Crystals that contain oxygen: band gap and formation energy

This page collects 9 crystals that contain oxygen together with their band gap and formation energy, which we calculated with PBEsol using Quantum ESPRESSO 7.5. The mean atomic mass is included for reference and is fixed by the formula, not by any calculation.

| crystal | mean atomic mass (u) | band gap (eV) | formation energy (eV/atom) |
|---|---|---|---|
| La4SiO8 (C2/m) | 55 | 2.72 | -3.13 |
| YTaSi2O8 (I-4m2) | 38 | 3.51 | -3.06 |
| Hf2TiGeO8 (P-42m) | 50 | 2.88 | -3.04 |
| Zr2TiGeO8 (C2/m) | 36 | 1.48 | -2.89 |
| La2SeSO2 (Cmc2_1) | 70 | 0.84 | -2.68 |
| ZrSnO4 (I4_1/amd) | 46 | 2.60 | -2.39 |
| Sr2SnPbO6 (P4mm) | 60 | 0.00 | -1.98 |
| RuWO4 (I4_1md) | 58 | 0.00 | -1.67 |
| SnO2 (P6_422) | 50 | 1.96 | -1.27 |

As a rule of thumb for this table, a higher formation energy goes along with a smaller band gap, though not in every case. ZrSnO4 and Zr2TiGeO8 break the pattern: ZrSnO4 has the higher formation energy of the two (-2.39 eV/atom versus -2.89 eV/atom), and still its band gap (2.60 eV) is larger than that of Zr2TiGeO8 (1.48 eV). Of all the crystals in the table, SnO2 has the highest formation energy at -1.27 eV/atom, while La4SiO8 has the lowest at -3.13 eV/atom.

These results say nothing about whether every crystal listed here can be synthesised, and some are known only from calculations.